**Calculated density of states near the Fermi level and mean nearest-neighbour distance: crystals of space group Immm**

This table covers 12 crystals of space group Immm. For each crystal it gives density of states near the Fermi level and mean nearest-neighbour distance, as calculated with HISS in the unnamed code.

```
crystal   DOS within 0.2 eV of the Fermi level (states/eV per atom)  mean nearest-neighbour distance (Å)
TaAl2N3O                                                      0.037                                1.825
HfTi2C3                                                       0.085                                2.173
ZrTi2C3                                                       0.088                                2.177
Nb2NiSi2                                                      0.163                                2.396
Ti2TaC3                                                       0.183                                2.156
Ti2VC3                                                        0.225                                2.093
Nb2PtSi2                                                      0.260                                2.462
Au2Pt                                                         0.264                                2.844
Nb2CuSi2                                                      0.332                                2.444
Nb2CoSi2                                                      0.403                                2.378
PtRu2                                                         0.546                                2.603
PtRh2                                                         1.015                                2.677
```

Where the mean nearest-neighbour distance is larger, the density of states near the Fermi level is usually higher too. The tendency fails for ZrTi2C3 and Ti2VC3. The mean nearest-neighbour distance is 2.177 Å for ZrTi2C3 and 2.093 Å for Ti2VC3. The density of states near the Fermi level is 0.088 states/eV per atom for ZrTi2C3 and 0.225 states/eV per atom for Ti2VC3, so that of ZrTi2C3 is lower. Nb2PtSi2 and Nb2CoSi2 likewise run against the tendency. The mean nearest-neighbour distance of Nb2PtSi2, 2.462 Å, is larger than that of Nb2CoSi2, 2.378 Å. The density of states near the Fermi level of Nb2PtSi2, 0.260 states/eV per atom, is still lower than that of Nb2CoSi2, 0.403 states/eV per atom. The mean nearest-neighbour distance ranges from 1.825 Å for TaAl2N3O to 2.844 Å for Au2Pt.